Below you'll find formation energy and volume per atom for 11 crystals that contain strontium. These are calculated values (r2SCAN+rVV10, run in the unnamed code).

```
crystal               structure  formation energy (eV/atom)  volume per atom (Å³)
SrZrAl2O6                P4/mmm                       -3.30                 9.938
Ba2SrTi3O9                P-3m1                       -3.50                12.370
SrTaO3         cubic perovskite                       -3.18                13.003
Sr3TaNb2O9                P-3m1                       -3.17                13.064
Sr2NbSnO6                P4/mmm                       -2.81                13.256
SrZnF4                   Cmc2_1                       -3.44                13.425
SrW2O6                     C2/m                       -2.59                13.840
Sr2CaZn2Sb2O8            I4/mmm                       -1.96                14.232
SrPdS2O                    Cmcm                       -1.21                18.370
SrNiGe3                    I4mm                       -0.49                18.756
Ba3SrO4                   Pm-3m                       -2.85                20.098
```

Ba3SrO4 has the largest volume per atom in the table (20.098 Å³), and SrZrAl2O6 has the smallest volume per atom (9.938 Å³). There is a general tendency for the volume per atom to be larger where the formation energy is higher, with some exceptions.

It doesn't hold for Sr2CaZn2Sb2O8 and Ba3SrO4. With -1.96 eV/atom against -2.85 eV/atom, Sr2CaZn2Sb2O8 has the higher formation energy of the two, yet its volume per atom (14.232 Å³) is smaller than that of Ba3SrO4 (20.098 Å³). Sr2NbSnO6 and Ba3SrO4 are practically tied on formation energy (-2.81 eV/atom vs. -2.85 eV/atom), while the volume per atom differs clearly (13.256 Å³ vs. 20.098 Å³).